This table gives calculated net spin moment per atom and volume per atom for 7 crystals that contain oxygen. The calculations used PBEsol and were run in VASP.

```
crystal     structure  net moment per atom (μB)  volume per atom (Å³)
CoO          P4_2/mmc                      0.23                   9.2
TiAlO3            R-3                      0.20                   9.5
HfTi2MoO8        Cmmm                      0.17                  11.1
SrCaHfMnO6       Pmmm                      0.30                  12.0
Nd2FeO4        I4/mmm                      1.23                  12.8
SrFePbBiO6      F-43m                      0.29                  13.4
RbVO2          P4/mmm                      0.50                  14.3
```

- The volume per atom is largest for RbVO2 (14.3 Å³) and smallest for CoO (9.2 Å³).
- On the whole, the net spin moment per atom and the volume per atom rise together, though not in every case.
- Compare CoO and HfTi2MoO8. The net spin moment per atom is 0.23 μB for CoO and 0.17 μB for HfTi2MoO8, so CoO has the larger net spin moment per atom. Still, its volume per atom of 9.2 Å³ is smaller than the 11.1 Å³ of HfTi2MoO8.